The table below lists the band gap, effective electron mass and effective hole mass of 6 crystals that contain arsenic, calculated with r2SCAN in GPAW 26.7.0. Before these calculations, the structures had been relaxed with a different method, LDA. You can get the mean atomic mass from the formula alone, without any calculation of the crystal.

```
crystal     structure  mean atomic mass (u)  band gap (eV)  electron mass (mₑ)  hole mass (mₑ)
In2AsP         Pmn2_1                 83.88          0.696                0.05           0.119
Al3In3As5P       P3m1                 69.25          1.164                0.10           0.215
Ga5InAs3P3       P3m1                 65.09          0.684                0.18           0.276
Al2In2As3P         Pm                 67.42          1.339                0.21           0.394
B3AsPN           P3m1                 25.39          0.443                0.30           0.268
K2SnAs2S6         P-3                 49.01          1.748                0.57           1.162
```

- In most cases a crystal with a larger effective electron mass than another has a lower mean atomic mass.
- An exception is Al2In2As3P: its effective electron mass is larger than that of Ga5InAs3P3 (0.21 mₑ against 0.18 mₑ), yet its mean atomic mass is higher (67.42 u against 65.09 u).
- Start with the extremes: the effective electron mass is largest for K2SnAs2S6, at 0.57 mₑ, and smallest for In2AsP, at 0.05 mₑ.

These calculations say nothing about whether each crystal can actually be made. Some exist only on paper.